**Calculated density of states near the Fermi level and formation energy of crystals of space group Pm**

Below are 18 crystals of space group Pm with their density of states near the Fermi level and formation energy, all computed with PBE using GPAW.

| crystal | DOS within 0.2 eV of the Fermi level (states/eV per atom) | formation energy (eV/atom) |
|---|---|---|
| Cd3HgPd3Sn | 0.327 | −0.262 |
| Cu3Au2PdSn2 | 0.290 | −0.117 |
| Ni3Cu3Sn2 | 0.516 | −0.084 |
| Co2CuRu3 | 1.295 | 0.223 |
| Co2PdPtSi4 | 0.291 | −0.527 |
| Ni3PdGe4 | 0.343 | −0.331 |
| HfCoPt2Si4 | 0.373 | −0.469 |
| HfTi3Si4 | 0.302 | −0.765 |
| CoPt2RuSi4 | 0.256 | −0.609 |
| GeC | 0.232 | 0.721 |
| TiSbTe2Se2 | 0.375 | −0.494 |
| Ti4B3C | 0.467 | −0.783 |
| In2Cu3PdSn2 | 0.329 | −0.036 |
| Mg4AuBi2Sb3 | 0.087 | −0.108 |
| Pt3RuSi3Ge | 0.218 | −0.606 |
| Ca2ZnGe3H2 | 0.032 | −0.350 |
| PdPtIr2Si4 | 0.154 | −0.664 |
| ZrMoS5 | 0.386 | −0.600 |

A plot of formation energy against density of states near the Fermi level for these crystals would show scatter rather than a trend. Calculations of this kind do not show whether all of these crystals can be made. Some exist only on paper.